**Calculated electron affinity, ionisation energy and minimum direct gap of sheets that contain selenium**

Below we give the electron affinity, ionisation energy and minimum direct gap for 9 sheets that contain selenium, as calculated with HSE06@PBE in GPAW. All calculations use structures that we first relax with r2SCAN+D3(BJ).

| crystal | form | electron affinity (eV) | ionisation energy (eV) | minimum direct gap (eV) |
|---|---|---|---|---|
| TeSeO6 | single layer | 6.060 | 10.5 | 4.7 |
| ZrHf3Se3S5 | 2 layers | 4.839 | 6.4 | 1.7 |
| ZrHfSe2S2 | single layer | 4.708 | 6.3 | 1.7 |
| Pt2SnSe4S2 | 2 layers | 4.327 | 6.3 | 2.0 |
| Hf2Se3S | 3 layers | 4.768 | 6.1 | 1.5 |
| Ga4TeSe3 | 2 layers | 3.788 | 5.8 | 2.1 |
| Nb2SeS3Br4 | 3 layers | 3.683 | 5.8 | 2.1 |
| W2TeSe3 | 2 layers | 3.617 | 5.3 | 1.8 |
| WTeSe | 4 layers | 3.144 | 4.3 | 1.7 |

A higher ionisation energy mostly goes with a larger electron affinity in this set. One exception is Pt2SnSe4S2: its ionisation energy is higher than that of Hf2Se3S (6.3 eV against 6.1 eV), yet its electron affinity is smaller (4.327 eV against 4.768 eV).